# Minimum direct gaps of crystals that contain sulfur

This entry collects minimum direct gaps of 16 crystals that contain sulfur. We calculated everything with HSE06, using PySCF. The structures used here were relaxed with PBEsol first. Mean atomic mass comes straight from the formula, not from the calculations.

```
crystal           structure  mean atomic mass (u)  minimum direct gap (eV)
Li2S           antifluorite                  15.3                     5.42
K2S                P6_3/mmc                  36.8                     3.29
NbCu3S4               P-43m                  51.5                     3.06
TiPbSO2                P4mm                  63.8                     2.12
SrHfS3     cubic perovskite                  72.5                     2.03
SnS                wurtzite                  75.4                     1.23
Cd2SeS                 P3m1                  84.0                     1.46
Cd3PbS4                Amm2                  84.1                     2.38
Cd4TeS3               P-43m                  84.2                     1.44
Sn4TeSeS2                Pm                  93.2                     1.08
CdPb2S3               P-3m1                 103.8                     1.25
CdPbSeS                 R3m                 107.7                     1.43
AgAuS                  Cmcm                 112.3                     0.83
HgS                wurtzite                 116.3                     0.15
Pb4Se3S              P4/mmm                 137.2                     0.51
Pb4TeSeS2              C2/m                 137.4                     0.86
```

Minimum direct gap and mean atomic mass tend to move in opposite directions here: where the minimum direct gap is larger, the mean atomic mass is mostly lower. Cd4TeS3 and SnS don't fit this. The minimum direct gap of Cd4TeS3 is larger (1.44 eV vs. 1.23 eV), but its mean atomic mass of 84.2 u is higher than the 75.4 u of SnS. The minimum direct gap runs from 0.15 eV for HgS up to 5.42 eV for Li2S.